This table gives calculated change in volume per atom and maximum gap near the Fermi level for 10 nitrogen-doped crystals. The calculations used PBE and were run in VASP.

| crystal | crystal structure | defect | change in volume (%) | max. gap near the Fermi level (eV) |
|---|---|---|---|---|
| LaYNb2O8 | C2 | N-doped, cell of 24 atoms | -0.1 | 2.494 |
| SiO2 | C2/c | N-doped, cell of 24 atoms | 2.3 | 3.930 |
| TaNbAl2O8 | Cm | N-doped, cell of 36 atoms | 0.6 | 2.568 |
| AlGaIn2O6 | P-6m2 | N-doped, cell of 30 atoms | 0.6 | 1.224 |
| ZnS | zinc blende | N-doped, cell of 32 atoms | -3.2 | 1.920 |
| MgZn2O3 | Cm | N-doped, cell of 36 atoms | 0.2 | 0.972 |
| SiC | Imm2 | N-doped, +2.25% biaxial strain in the (110) plane, cell of 32 atoms | -0.5 | 0.964 |
| GeSnTeS | R3m | N-doped, cell of 28 atoms | -3.6 | 0.463 |
| CdS | zinc blende | N-doped, cell of 32 atoms | -2.9 | 0.904 |
| Ca4Al6O13 | I-43m | N-doped, cell of 46 atoms | 1.0 | 2.700 |

- Crystals with a larger maximum gap near the Fermi level tend to have a larger change in volume per atom as well.
- The tendency does not hold for N-doped LaYNb2O8 and N-doped AlGaIn2O6. With 2.494 eV, N-doped LaYNb2O8 has a larger maximum gap near the Fermi level than N-doped AlGaIn2O6 (1.224 eV), while its change in volume per atom, -0.1 %, is smaller than that of N-doped AlGaIn2O6 (0.6 %).
- The maximum gap near the Fermi level is largest for N-doped SiO2 (3.930 eV) and smallest for N-doped GeSnTeS (0.463 eV).